Table of work function and density of states near the Fermi level across films with (110) faces

Using PBE in Quantum ESPRESSO, we computed the work function and density of states near the Fermi level of 18 films with (110) faces. The table summarizes what came out. The structures used here were first relaxed with PBEsol. The tabulated values were then calculated on those fixed structures.

| crystal | crystal structure | film | work function (eV) | DOS within 0.2 eV of the Fermi level (states/eV per atom) |
|---|---|---|---|---|
| Ti(110) | fcc | 18.6 Å | 3.36 | 1.6 |
| Fe(110) | bcc | 11.8 Å | 4.89 | 1.0 |
| La2InAu3(110) | – | 8 Å, In at the surface | 3.37 | 1.0 |
| CoPt2Mo(110) | – | 8 Å, Mo at the surface | 4.91 | 1.0 |
| ZnCo2Ge(110) | Heusler | 6.0 Å | 4.80 | 0.9 |
| Fe3Co5Pt2(110) | – | 10 Å, Pt at the surface | 5.34 | 0.9 |
| LaAg2(110) | Imma | 10.0 Å | 3.28 | 0.9 |
| LaAu2(110) | – | 8 Å, Au at the surface | 3.40 | 0.8 |
| WSi2(110) | I4/mmm | 6.8 Å | 4.32 | 0.7 |
| PbBi(110) | P4/mmm | 12.2 Å | 3.85 | 0.6 |
| ScS(110) | rock salt | 7.3 Å | 3.18 | 0.6 |
| AlIr(110) | CsCl type | 6.3 Å | 5.01 | 0.5 |
| CdPtPb(110) | – | 9 Å, Cd at the surface | 4.17 | 0.5 |
| HfN(110) | rock salt | 9.5 Å | 3.55 | 0.4 |
| HfTiN2(110) | P4/mmm | 10.9 Å | 2.37 | 0.4 |
| LaSb(110) | rock salt | 11.4 Å | 3.54 | 0.4 |
| HfTiCN(110) | P4/mmm | 4.5 Å | 2.77 | 0.3 |
| Au(110) | bcc | 6.9 Å | 5.17 | 0.3 |

Of the crystals listed, Fe3Co5Pt2(110) has the largest work function (5.34 eV) and HfTiN2(110) has the smallest work function (2.37 eV). The density of states near the Fermi level and the work function of these crystals do not follow each other in any clear way. Group the rows into the 3 crystals that contain titanium and the rest. The first group has a mean work function of 2.83 eV, the second a mean of 4.19 eV.